### Computed values for crystals that contain lithium: formation energy and band gap

The table below gives the formation energy and band gap of 11 crystals that contain lithium, calculated with PBE in Quantum ESPRESSO. Mean atomic masses are taken from the formulae and do not come from the calculations.

```json
[
  {"crystal": "LiCuPb", "structure": "P6_3/mmc", "formation energy (eV/atom)": -0.086, "band gap (eV)": 0.0, "mean atomic mass (u)": 92.6},
  {"crystal": "SrLi4TeC", "structure": "R3m", "formation energy (eV/atom)": -0.214, "band gap (eV)": 0.0, "mean atomic mass (u)": 36.4},
  {"crystal": "Li4Cu3Au3Ge2", "structure": "Cm", "formation energy (eV/atom)": -0.252, "band gap (eV)": 0.0, "mean atomic mass (u)": 79.5},
  {"crystal": "LiAu", "structure": "P2/m", "formation energy (eV/atom)": -0.477, "band gap (eV)": 0.0, "mean atomic mass (u)": 102.0},
  {"crystal": "KLi2AuO2", "structure": "Ama2", "formation energy (eV/atom)": -1.088, "band gap (eV)": 1.6, "mean atomic mass (u)": 47.0},
  {"crystal": "Li4AgI5", "structure": "I4/mmm", "formation energy (eV/atom)": -1.093, "band gap (eV)": 1.5, "mean atomic mass (u)": 77.0},
  {"crystal": "NaLiCo2O4", "structure": "P2/m", "formation energy (eV/atom)": -1.376, "band gap (eV)": 0.9, "mean atomic mass (u)": 26.5},
  {"crystal": "NaLi7O4", "structure": "R-3m", "formation energy (eV/atom)": -1.496, "band gap (eV)": 2.3, "mean atomic mass (u)": 11.3},
  {"crystal": "LiZr2GaO6", "structure": "P4/mmm", "formation energy (eV/atom)": -2.124, "band gap (eV)": 0.0, "mean atomic mass (u)": 35.5},
  {"crystal": "Li6AsPO8", "structure": "Pm", "formation energy (eV/atom)": -2.153, "band gap (eV)": 4.6, "mean atomic mass (u)": 17.2},
  {"crystal": "BaLiGaF6", "structure": "P-31m", "formation energy (eV/atom)": -2.909, "band gap (eV)": 0.0, "mean atomic mass (u)": 36.4}
]
```

The values of formation energy span the interval between BaLiGaF6, with -2.909 eV/atom, and LiCuPb, with -0.086 eV/atom. On the whole, a higher mean atomic mass goes with a higher formation energy. BaLiGaF6 is an exception: its mean atomic mass is higher than that of NaLi7O4 (36.4 u against 11.3 u), yet its formation energy is lower (-2.909 eV/atom against -1.496 eV/atom). The comparison of Li4AgI5 with SrLi4TeC gives a further exception. The mean atomic mass is 77.0 u for Li4AgI5 and 36.4 u for SrLi4TeC, so Li4AgI5 has the higher mean atomic mass, yet its formation energy of -1.093 eV/atom is lower than the value of -0.214 eV/atom for SrLi4TeC. Taking the 3 crystals that contain gold separately gives a mean formation energy of -0.606 eV/atom, while the remaining crystals average -1.431 eV/atom. With PBE, calculated band gaps tend to fall below the measured values.